**Computed values for crystals that contain oxygen: band gaps**

We report the band gaps of 8 crystals that contain oxygen, calculated at the PBEsol level with CP2K 2026.2. A note on structures. These were relaxed with PBE before the calculations here. The mean atomic mass is listed for reference. It was not computed. It is fixed by the formula. A known pattern: band gaps from PBEsol are mostly smaller than measured.

```
crystal,structure,mean atomic mass (u),band gap (eV)
TiFeO3,R3c,30,0.0
Zr2HfO6,P-3m1,51,3.5
In2O3,R-3c,56,0.8
LuTaO4,Pc,70,3.5
SnO2,I4_1/amd,50,1.0
LiNbO2,P6_3/mmc,33,1.6
ZrNbSi2O8,I-4,31,0.0
NaTiNb2O6,P4/mmm,35,0.0
```

There is a trend here. As the band gap goes up, the mean atomic mass tends to go up too. Expect some exceptions. Not every pair follows the trend. For LiNbO2 the band gap is 1.6 eV and the mean atomic mass is 33 u. For In2O3 they are 0.8 eV and 56 u. So LiNbO2 has the larger band gap, but its mean atomic mass is lower.